## Minimum direct gaps across crystals of two elements

For 8 crystals of two elements, minimum direct gaps were calculated with TM in VASP and are tabulated below. Before these calculations, each structure was relaxed with r2SCAN+rVV10. Mean atomic masses are taken from the formulas rather than computed.

| crystal | minimum direct gap (eV) | mean atomic mass (u) |
|---|---|---|
| WSe2 (R3m) | 1.6 | 113.93 |
| GeS (Pnma) | 1.2 | 52.34 |
| CO2 (rutile) | 7.1 | 14.67 |
| PbS (rock salt) | 0.4 | 119.63 |
| PbO (P4/nmm) | 2.3 | 111.60 |
| CO2 (Pa-3) | 6.9 | 14.67 |
| WTe2 (R3m) | 1.1 | 146.35 |
| MoTe2 (P6_3/mmc) | 1.0 | 117.05 |

Among these crystals, CO2 (rutile) shows the largest minimum direct gap and PbS the smallest, with 7.1 eV and 0.4 eV. Mean atomic mass and minimum direct gap tend to move in opposite directions across the table. Compared with GeS, WSe2 has a higher mean atomic mass, 113.93 u against 52.34 u, but a larger minimum direct gap, 1.6 eV against 1.2 eV.